Each row below is one of 10 crystals of space group C2/m, with its density, volume per atom and band gap as calculated by CP2K 2026.2 using LDA.

| crystal | density (g/cm³) | volume per atom (Å³) | band gap (eV) |
|---|---|---|---|
| CoNi2B3 | 7.669 | 7.53 | 0.0 |
| Ga3In5 | 7.289 | 22.30 | 0.0 |
| Sb4Te3S3 | 5.744 | 27.93 | 0.0 |
| Ti5VN6 | 5.793 | 8.94 | 0.0 |
| AlI | 4.261 | 29.98 | 0.0 |
| As2Te2Se | 6.327 | 25.41 | 0.0 |
| Bi4Te3S3 | 7.353 | 29.70 | 0.0 |
| YScN2 | 5.410 | 12.42 | 0.0 |
| ZnSn2O3 | 6.218 | 15.61 | 1.4 |
| ZnGe2O3 | 5.440 | 13.16 | 1.9 |

The volume per atom does not follow the band gap in any obvious pattern within this set. Grouping the rows helps here: the crystals that contain tellurium, 3 in all, have a mean volume per atom of 27.68 Å³, and the others have a mean of 15.71 Å³. The volume per atom spans from 7.53 Å³ for CoNi2B3 up to 29.98 Å³ for AlI.